The table lists the density and mean nearest-neighbour distance of 9 crystals of space group P3m1, calculated with SevenNet-0 in SevenNet.

| crystal | density (g/cm³) | mean nearest-neighbour distance (Å) |
|---|---|---|
| Ti2SiPbO8 | 2.53 | 1.756 |
| Zn2HgTe2Se | 6.18 | 2.653 |
| AlIn3N4 | 6.06 | 2.073 |
| MnFePd | 9.46 | 2.499 |
| Mg2ZnCdO4 | 4.50 | 2.017 |
| Co5Ni4Pd | 9.24 | 2.466 |
| In2CO | 6.32 | 2.198 |
| MgZnTe2 | 4.48 | 2.723 |
| MgCd2Te3 | 4.90 | 2.839 |

The data give no clear connection between mean nearest-neighbour distance and density. Averaged over the 3 crystals that contain oxygen, the density is 4.45 g/cm³. For the rest of the table the mean is 6.72 g/cm³.